### Densities of states near the Fermi level across crystals that contain sulfur

The table below collects the densities of states near the Fermi level for 11 crystals that contain sulfur, computed with PW91 in FLEUR. For the structures, we used ones already relaxed with PBE+D3(BJ), a separate method from the one used here. Mean atomic mass is different: there is no calculation behind it, just the chemical formula.

```json
[
  {"crystal": "ReSeS", "structure": "P-6m2", "mean atomic mass (u)": 99.08, "DOS within 0.2 eV of the Fermi level (states/eV per atom)": 0.84},
  {"crystal": "TaSeS", "structure": "P-6m2", "mean atomic mass (u)": 97.33, "DOS within 0.2 eV of the Fermi level (states/eV per atom)": 0.79},
  {"crystal": "Re2SeS3", "structure": "P3m1", "mean atomic mass (u)": 91.26, "DOS within 0.2 eV of the Fermi level (states/eV per atom)": 0.77},
  {"crystal": "ReMoSeS3", "structure": "P3m1", "mean atomic mass (u)": 76.22, "DOS within 0.2 eV of the Fermi level (states/eV per atom)": 0.52},
  {"crystal": "NbMoSeS3", "structure": "P3m1", "mean atomic mass (u)": 60.67, "DOS within 0.2 eV of the Fermi level (states/eV per atom)": 0.46},
  {"crystal": "TaMoS4", "structure": "Pm", "mean atomic mass (u)": 67.52, "DOS within 0.2 eV of the Fermi level (states/eV per atom)": 0.44},
  {"crystal": "NbSnSeS3", "structure": "P3m1", "mean atomic mass (u)": 64.46, "DOS within 0.2 eV of the Fermi level (states/eV per atom)": 0.42},
  {"crystal": "TaMoSeS3", "structure": "P3m1", "mean atomic mass (u)": 75.34, "DOS within 0.2 eV of the Fermi level (states/eV per atom)": 0.41},
  {"crystal": "ReSnS4", "structure": "P-6m2", "mean atomic mass (u)": 72.19, "DOS within 0.2 eV of the Fermi level (states/eV per atom)": 0.38},
  {"crystal": "TiSnSe2S2", "structure": "P2/m", "mean atomic mass (u)": 64.77, "DOS within 0.2 eV of the Fermi level (states/eV per atom)": 0.25},
  {"crystal": "TiS2", "structure": "CdI2 type", "mean atomic mass (u)": 37.33, "DOS within 0.2 eV of the Fermi level (states/eV per atom)": 0.18}
]
```

If we look down the density of states near the Fermi level column, ReSeS has the highest density of states near the Fermi level, 0.84 states/eV per atom, while TiS2 has the lowest density of states near the Fermi level, 0.18 states/eV per atom. As a rough rule in this table, a higher density of states near the Fermi level goes along with a higher mean atomic mass, with some exceptions. One exception is NbMoSeS3 against ReSnS4: NbMoSeS3 has the higher density of states near the Fermi level (0.46 states/eV per atom against 0.38 states/eV per atom), yet its mean atomic mass is lower, 60.67 u against 72.19 u. The 8 crystals that contain selenium have a mean density of states near the Fermi level of 0.56 states/eV per atom, and the rest a mean of 0.33 states/eV per atom.